Crystals of space group I4_1/a: band gap, density, lattice parameter a and formation energy

For 11 crystals of space group I4_1/a, the following table gives the band gap, density, lattice parameter a and formation energy as calculated with LDA in SIESTA 5.4.2.

| crystal | band gap (eV) | density (g/cm³) | a (Å) | formation energy (eV/atom) |
|---|---|---|---|---|
| ZrHfO4 | 4.1 | 8.62 | 5.018 | -3.981 |
| TiNbO4 | 0.0 | 5.72 | 4.874 | -3.208 |
| CaWO4 | 3.9 | 6.56 | 5.151 | -3.158 |
| SrWO4 | 4.3 | 6.68 | 5.350 | -3.046 |
| CaMoO4 | 3.2 | 4.56 | 5.137 | -3.036 |
| SrMoO4 | 3.5 | 4.94 | 5.327 | -2.920 |
| MoPbO4 | 2.3 | 7.16 | 5.387 | -2.136 |
| CdCu2O4 | 0.2 | 7.00 | 5.559 | -0.947 |
| NiCu2O4 | 0.0 | 6.56 | 5.070 | -0.903 |
| Cu2PdO4 | 0.0 | 7.19 | 5.265 | -0.791 |
| Cu2PtO4 | 0.0 | 9.05 | 5.278 | -0.777 |

Crystals with a larger band gap tend to have a lower formation energy, though the relation is not strict. SrMoO4 and TiNbO4 go against this tendency: SrMoO4 has the larger band gap (3.5 eV against 0.0 eV), yet its formation energy is higher (-2.920 eV/atom against -3.208 eV/atom).